Calculated gap between filled and empty levels, change in volume per atom and substitution energy for point defects in crystals that contain iodine

The data set contains 8 point defects in crystals that contain iodine. For each, the gap between filled and empty levels, change in volume per atom and substitution energy were calculated with r2SCAN, using the unnamed plane-wave code.

```
crystal	crystal structure	defect	gap between filled and empty levels (eV)	change in volume (%)	substitution energy (eV)
Ba2I2O	Ibam	P-doped, cell of 50 atoms	0.920	2.617	5.781
K3I2Cl	P-3m1	Te-doped, cell of 24 atoms	0.000	0.116	2.711
Mg2AsI	P3m1	Au-doped, −0.75% biaxial strain in the (0001) plane, cell of 36 atoms	0.000	0.079	2.000
ThSnI6	P-31c	Sc-doped, cell of 32 atoms	0.000	-3.843	1.865
MgCdPI	P3m1	As-doped, −1% biaxial strain in the (0001) plane, cell of 36 atoms	0.762	0.292	0.023
ZnAg2I4	Pmn2_1	Cd-doped, cell of 28 atoms	2.516	1.238	-0.040
Cs2SnI5Br	I4mm	Nb-doped, cell of 36 atoms	0.027	-0.838	-1.001
Cs2PtI6	Fm-3m	Al-doped, cell of 36 atoms	0.000	-0.574	-1.326
```

As a tendency, the gap between filled and empty levels is larger for crystals whose change in volume per atom is larger. The tendency does not hold for Te-doped K3I2Cl and Nb-doped Cs2SnI5Br. Although the change in volume per atom of Te-doped K3I2Cl is larger (0.116 % compared with -0.838 %), its gap between filled and empty levels, 0.000 eV, is smaller than that of Nb-doped Cs2SnI5Br, 0.027 eV. Each defect is neutral. The reference for its energy is the exchange of atoms with the pure elements.